**Debye temperature and lattice parameter a of crystals of space group P2_1**

With PBE in the unnamed plane-wave code, the Debye temperature and lattice parameter a were calculated for 8 crystals of space group P2_1. The results are listed in the table.

```
crystal    elastic Debye temperature (K)   a (Å)
Zr2TeSO2                           336.1  5.9165
HfSiN2O                            376.8  5.8918
TiSiN2O                            565.2  5.6211
ZrSiN2O                            448.3  5.9349
NiRuSi2                            520.5  4.6043
Ca2YInTe5                          165.6  4.3780
SiGeN2O                            629.4  5.4104
SnCO4                              405.8  4.9726
```

The Debye temperature ranges from 165.6 K for Ca2YInTe5 to 629.4 K for SiGeN2O. A clear link between lattice parameter a and Debye temperature is not seen here. Consider TiSiN2O 565.2 K, ZrSiN2O 448.3 K, HfSiN2O 376.8 K. One element is replaced by the next one down its group. The Debye temperature falls every time.